Crystals that contain calcium: calculated volume per atom, band gap and formation energy

This table gives the volume per atom, band gap and formation energy for 11 crystals that contain calcium. The values come from calculations with vdW-DF-cx, done in SIESTA 5.4.2. The mean atomic mass is not a result of the calculations. It follows from the formula.

| crystal | structure | mean atomic mass (u) | volume per atom (Å³) | band gap (eV) | formation energy (eV/atom) |
|---|---|---|---|---|---|
| CaCuO2 | P4/mmm | 33.9 | 11.7 | 0.000 | -2.0834 |
| Ca3TlN | Pm-3m | 67.7 | 23.3 | 0.000 | -0.8792 |
| Ca3SbN | Pm-3m | 51.2 | 22.4 | 0.395 | -1.3763 |
| CaZn5 | P6/mmm | 61.2 | 16.6 | 0.000 | -0.2582 |
| Ca3BiN | Pm-3m | 68.6 | 22.9 | 0.363 | -1.3053 |
| CaCuSb | P6_3/mmc | 75.1 | 22.7 | 0.000 | -0.6654 |
| CaY2Te2Se2 | P2/m | 90.1 | 30.7 | 0.886 | -1.8014 |
| CaH2O2 | P-3m1 | 14.8 | 10.6 | 4.247 | -2.0216 |
| Ca2MgSe3 | Cc | 56.9 | 32.2 | 3.105 | -1.6533 |
| CaTiF6 | Fm-3m | 25.2 | 17.8 | 4.830 | -3.7661 |
| CaAl2 | P6/mmm | 31.3 | 22.2 | 0.000 | -0.3219 |

In most cases, a higher formation energy goes with a smaller band gap. Ca3SbN does not fit the pattern when set beside CaCuO2. Its formation energy is higher (-1.3763 eV/atom against -2.0834 eV/atom). Its band gap is larger (0.395 eV against 0.000 eV).